The table lists the calculated net spin moment per atom and mean nearest-neighbour distance of 8 films that contain chromium. All values were obtained with PBE in VASP 6.6.1.

| crystal | crystal structure | film | net moment per atom (μB) | mean nearest-neighbour distance (Å) |
|---|---|---|---|---|
| CrSb2(101) | I4/mcm | 4.3 Å | 1.3 | 2.926 |
| CrNiTe2(010) | Imm2 | 17.1 Å | 0.8 | 2.649 |
| BaCr2As2(101) | I4/mmm | 11.8 Å | 1.1 | 2.623 |
| Cr3GeSb2(10-10) | – | 10 Å, Ge at the surface | 1.4 | 2.623 |
| CrNi2S2(10-11) | – | 8 Å, Cr at the surface | 0.6 | 2.253 |
| Ti2CrN3(110) | – | 9 Å, Cr at the surface | 0.2 | 1.987 |
| NbCr3C4(100) | C2/m | 9.6 Å | 0.5 | 1.935 |
| VCrO4(110) | I4_1md | 9.1 Å | 0.5 | 1.802 |

The net spin moment per atom ranges from 0.2 μB for Ti2CrN3(110) to 1.4 μB for Cr3GeSb2(10-10). The mean nearest-neighbour distance and the net spin moment per atom tend to rise together: where the mean nearest-neighbour distance is larger, the net spin moment per atom is mostly larger as well. CrNiTe2(010) and Cr3GeSb2(10-10) depart from this tendency. The mean nearest-neighbour distance of CrNiTe2(010) is larger (2.649 Å against 2.623 Å), but its net spin moment per atom is smaller (0.8 μB against 1.4 μB). A similar mean nearest-neighbour distance does not imply a similar net spin moment per atom: CrNiTe2(010) has 2.649 Å and 0.8 μB, Cr3GeSb2(10-10) has 2.623 Å and 1.4 μB.